Each of the 10 films with (11-20) faces in this table has its minimum direct gap and electron affinity from a PBE+D3(BJ) calculation run in VASP 6.6.1. These calculations start from structures that had already been relaxed with LDA.

```
crystal	crystal structure	film	minimum direct gap (eV)	electron affinity (eV)
InBP2(11-20)	R3m	7.2 Å	0.761	4.408
In2SbAs(11-20)	R3m	8.8 Å	0.818	3.862
GaBSbAs(11-20)	R3m	7.6 Å	0.910	4.287
GaAuTe2(11-20)	P3m1	8.8 Å	0.963	4.172
SiGeSn2(11-20)	R3m	8.4 Å, H-capped	0.978	3.677
TlBiTeSe(11-20)	R3m	8.7 Å	0.999	3.690
Al4C3(11-20)	R-3m	8.3 Å	1.189	3.764
Mg2ZnCdO4(11-20)	P3m1	8.2 Å	1.681	3.839
GaAlP2(11-20)	P3m1	7.6 Å	1.841	3.837
MgSiO3(11-20)	R-3	9.4 Å	3.806	2.864
```

Across the table, electron affinities run from 2.864 eV for MgSiO3(11-20) to 4.408 eV for InBP2(11-20). Sorting the table by electron affinity reveals a broad trend: crystals with a larger electron affinity mostly have a smaller minimum direct gap.

One pair that goes against it is Mg2ZnCdO4(11-20) and SiGeSn2(11-20). Although Mg2ZnCdO4(11-20) has the larger electron affinity, 3.839 eV compared with 3.677 eV, its minimum direct gap of 1.681 eV is larger than the 0.978 eV of SiGeSn2(11-20). The 3 crystals that contain gallium have a mean electron affinity of 4.099 eV, against 3.729 eV for the rest.